Calculated density and effective hole mass for crystals of four elements

In the following table, 17 crystals of four elements are compared by their density and effective hole mass. These values come from calculations with PBEsol in VASP.

| crystal | density (g/cm³) | hole mass (mₑ) |
|---|---|---|
| Y2TaNbO8 (P-4m2) | 5.51 | 2.843 |
| YGe3H3O6 (R3m) | 3.69 | 2.277 |
| KTi2BiO6 (Pmm2) | 5.78 | 1.449 |
| NaScHf2O6 (I-42m) | 7.11 | 1.196 |
| CaZrAl2O6 (Imm2) | 4.71 | 1.162 |
| MgZnCdO3 (P-3m1) | 6.48 | 1.154 |
| Y3ScGa2N6 (Cm) | 5.05 | 1.126 |
| ZrSnPb2Se6 (Cm) | 5.82 | 0.816 |
| LiLu4InS8 (F-43m) | 5.56 | 0.503 |
| BaMg2AsP (P4mm) | 3.42 | 0.495 |
| TiSiPb2O6 (P4/mmm) | 8.72 | 0.382 |
| LuSc2InN4 (P2/m) | 7.52 | 0.345 |
| ZrHf3Pt4Ge4 (P-43m) | 12.37 | 0.343 |
| Mg5HgTe4Se2 (P3m1) | 4.38 | 0.311 |
| Mg2Zn2Te3S (Pm) | 4.42 | 0.298 |
| Sc3Al2InN6 (C2/m) | 5.07 | 0.287 |
| SiGeSnSe6 (P2) | 3.62 | 0.250 |

Y2TaNbO8 has the largest effective hole mass in the table (2.843 mₑ), while the smallest effective hole mass belongs to SiGeSnSe6 (0.250 mₑ). The density and the effective hole mass do not seem to be related in any clear way for these crystals.

YGe3H3O6 and SiGeSnSe6 are almost equal in density, at 3.69 g/cm³ and 3.62 g/cm³, yet they differ clearly in effective hole mass, which is 2.277 mₑ for YGe3H3O6 and 0.250 mₑ for SiGeSnSe6. Taking only the 3 crystals that contain yttrium, the mean effective hole mass comes out as 2.082 mₑ, compared with 0.642 mₑ for the remaining ones.